**Substitution energy, change in volume per atom and maximum gap near the Fermi level for a set of indium-doped crystals**

Using PBE in VASP, we obtained the substitution energy, change in volume per atom and maximum gap near the Fermi level of 10 indium-doped crystals. The table shows them.

| crystal | crystal structure | defect | substitution energy (eV) | change in volume (%) | max. gap near the Fermi level (eV) |
|---|---|---|---|---|---|
| Mg2GeSnO6 | R3 | In-doped, cell of 40 atoms | 2.12 | 0.53 | 2.349 |
| GaN | wurtzite | In-doped, cell of 36 atoms | 1.49 | 1.78 | 1.521 |
| MgTe | wurtzite | In-doped, cell of 36 atoms | 1.81 | 1.33 | 1.410 |
| Cd2SeS | P3m1 | In-doped, cell of 36 atoms | 0.66 | 1.01 | 0.507 |
| Si3GeO8 | Cmmm | In-doped, cell of 24 atoms | 6.24 | 8.20 | 2.836 |
| Mg2Al3GaO8 | C2/m | In-doped, cell of 28 atoms | 5.85 | 5.04 | 2.957 |
| ZnCd2SeS2 | P3m1 | In-doped, cell of 24 atoms | 0.75 | 3.41 | 0.334 |
| ZnTe | zinc blende | In-doped, cell of 32 atoms | 1.20 | 2.63 | 0.838 |
| Zn3CdSe4 | P-43m | In-doped, cell of 32 atoms | 1.02 | 1.57 | 0.768 |
| MgZnO2 | R-3m | In-doped, −1.6% biaxial strain in the (0001) plane, cell of 28 atoms | 5.01 | 2.64 | 1.881 |

Crystals with a higher substitution energy tend to have a larger maximum gap near the Fermi level. Compare In-doped MgTe with In-doped GaN. The substitution energy of In-doped MgTe is higher, at 1.81 eV against 1.49 eV. But its maximum gap near the Fermi level is smaller, at 1.410 eV against 1.521 eV.

The largest maximum gap near the Fermi level in the table belongs to In-doped Mg2Al3GaO8 (2.957 eV). The smallest maximum gap near the Fermi level belongs to In-doped ZnCd2SeS2 (0.334 eV). The mean maximum gap near the Fermi level is 2.506 eV among the 4 crystals that contain oxygen and 0.896 eV among the remaining ones. Defect energies are for neutral defects, with atoms exchanged with the pure elements.